Listed below are 10 crystals of space group Cm with their net spin moment per atom and formation energy. All values were computed with PBE+U using VASP 6.6.1.

| crystal | net moment per atom (μB) | formation energy (eV/atom) |
|---|---|---|
| Sc3Fe2O7 | 0.0 | -2.94 |
| Li3Co3OF7 | 0.2 | -2.53 |
| Mg3Cr8FeO16 | 0.1 | -2.52 |
| LuFe4B3O10 | 0.0 | -2.45 |
| Li4Cr5Sn3O16 | 0.5 | -2.23 |
| MgMn7O8 | 0.3 | -2.10 |
| NaMnSn3O8 | 0.3 | -2.03 |
| KCoSn3O8 | 0.0 | -1.92 |
| Cs2Co2As2O7 | 0.0 | -1.66 |
| Fe7SbO12 | 0.2 | -1.59 |

Fe7SbO12 shows the highest formation energy of the set, -1.59 eV/atom, and Sc3Fe2O7 the lowest, -2.94 eV/atom. The data give no clear trend of net spin moment per atom with formation energy.